## Elastic constant C33 and mean nearest-neighbour distance of crystals of space group I4/mmm from calculation

In a series of UPET calculations with PET-OMAD-S, the elastic constant C33 and mean nearest-neighbour distance were determined for 8 crystals of space group I4/mmm, and the table summarizes the outcome.

| crystal | C33 (GPa) | mean nearest-neighbour distance (Å) |
|---|---|---|
| Sc2AlN3 | 397.09 | 2.09 |
| Hf2TaC3 | 592.71 | 2.24 |
| Zr2TiN3 | 474.82 | 2.17 |
| TaAl2Ru | 276.31 | 2.72 |
| Pt2Ge | 211.80 | 2.53 |
| Cs3Rb2I3Br2 | 25.18 | 3.59 |
| Cd4CCl4 | 88.26 | 2.55 |
| Zn3Te2Se | 112.42 | 2.67 |

As a rule, though not without exceptions, the crystals with a larger mean nearest-neighbour distance are those with a lower elastic constant C33. One pair that departs from this trend is Hf2TaC3 and Sc2AlN3. Although the mean nearest-neighbour distance of Hf2TaC3 is larger (2.24 Å compared with 2.09 Å), its elastic constant C33 of 592.71 GPa is higher than the 397.09 GPa found for Sc2AlN3.